Crystals of space group R-3m: elastic constant C13 and Young's modulus

This table holds calculated values of elastic constant C13 and Young's modulus for 10 crystals of space group R-3m. The calculations used SevenNet-0+D3(BJ) and were run in SevenNet 0.13.0.

```
crystal     C13 (GPa)  Young's modulus (GPa)
CdI2             9.59                     19
CdBr2            9.67                     22
KNa4LiSb2       11.91                     23
KNa4AgSb2       13.38                     15
Cs2CdS2O6       14.18                     23
KNa4AuSb2       14.61                     16
BiSbTeSe2       33.34                     37
Y6ScInN8        99.27                    212
Sc4AlN5        155.09                    301
Y4HfSi3O14     168.69                    263
```

The Young's modulus and the elastic constant C13 tend to move together. Where the Young's modulus is higher, the elastic constant C13 is mostly higher too. Compare KNa4LiSb2 and KNa4AuSb2: the Young's modulus is 23 GPa for KNa4LiSb2 and 16 GPa for KNa4AuSb2, while the elastic constant C13 is 11.91 GPa and 14.61 GPa. Against the tendency, the elastic constant C13 of KNa4LiSb2 is lower. Averaged over the 3 crystals that contain cadmium, the elastic constant C13 is 11.15 GPa. The remaining crystals average 70.90 GPa. At the top of the elastic constant C13 range stands Y4HfSi3O14 with 168.69 GPa. At the bottom stands CdI2 with 9.59 GPa.